Using the unnamed code at the PBE0 level, the maximum gap near the Fermi level and maximum atomic spin moment were worked out for 6 point defects in crystals that contain oxygen, as the table shows. The atomic positions and cells came from an earlier relaxation with PBEsol.

| crystal | crystal structure | defect | max. gap near the Fermi level (eV) | max. spin moment of an atom (μB) |
|---|---|---|---|---|
| LaLuY2O6 | Pm | Hf-doped, cell of 30 atoms | 4.18 | 0.064 |
| SrHfTiPbO6 | I-4 | V-doped, cell of 40 atoms | 1.90 | 0.827 |
| MgZn5O6 | P3m1 | Ag-doped, cell of 36 atoms | 1.83 | 0.280 |
| Sc2GaInO6 | R3 | Zn-doped, cell of 40 atoms | 4.48 | 0.130 |
| V2Mn2O7 | C2/m | F-doped, cell of 33 atoms | 1.27 | 3.997 |
| LaAlO3 | R-3c | Pb-doped, cell of 40 atoms | 4.50 | 0.207 |

The maximum gap near the Fermi level and the maximum atomic spin moment tended to move in opposite directions in this table. A counterexample came from Pb-doped LaAlO3 and Hf-doped LaLuY2O6: with 4.50 eV the maximum gap near the Fermi level of Pb-doped LaAlO3 was larger than the 4.18 eV of Hf-doped LaLuY2O6, but its maximum atomic spin moment of 0.207 μB was larger than 0.064 μB. No crystal in the table exceeded the maximum gap near the Fermi level of Pb-doped LaAlO3, which came to 4.50 eV, and none fell below the 1.27 eV of F-doped V2Mn2O7.